### Band gap, surface energy and mean nearest-neighbour distance of films that contain zinc

This table lists 9 films that contain zinc with their band gap, surface energy and mean nearest-neighbour distance. All values were calculated with PBE in GPAW.

| crystal | crystal structure | film | band gap (eV) | surface energy (J/m²) | mean nearest-neighbour distance (Å) |
|---|---|---|---|---|---|
| ZnHgSe2(10-10) | P6_3mc | 11.0 Å | 0.6 | 0.212 | 2.4977 |
| ZnCl2(110) | I-42d | 8.3 Å | 3.7 | 0.213 | 2.2288 |
| ZnSe(110) | zinc blende | 12.0 Å | 1.7 | 0.319 | 2.4408 |
| Zn2CdSeS2(100) | Imm2 | 8.0 Å | 1.8 | 0.321 | 2.3701 |
| ZnF2(110) | rutile | 6.8 Å | 3.4 | 0.334 | 1.9910 |
| Zn2SeS(11-20) | R3m | 5.9 Å | 2.1 | 0.379 | 2.3346 |
| Li2ZnSi3(11-20) | P3m1 | 6.1 Å | 0.0 | 0.756 | 2.5016 |
| ZnAl4Pd(100) | I422 | 12.4 Å | 0.0 | 1.042 | 2.5682 |
| Mg2ZnO3(001) | Immm | 9.1 Å | 1.4 | 1.982 | 2.0491 |

At the top end of the mean nearest-neighbour distance range stands ZnAl4Pd(100) with 2.5682 Å. The bottom end is ZnF2(110) with 1.9910 Å. On the whole, mean nearest-neighbour distance and band gap move in opposite directions: where the mean nearest-neighbour distance is larger, the band gap tends to be smaller. One exception is Zn2CdSeS2(100): its mean nearest-neighbour distance is larger than that of Mg2ZnO3(001) (2.3701 Å against 2.0491 Å), yet its band gap is larger, at 1.8 eV against 1.4 eV.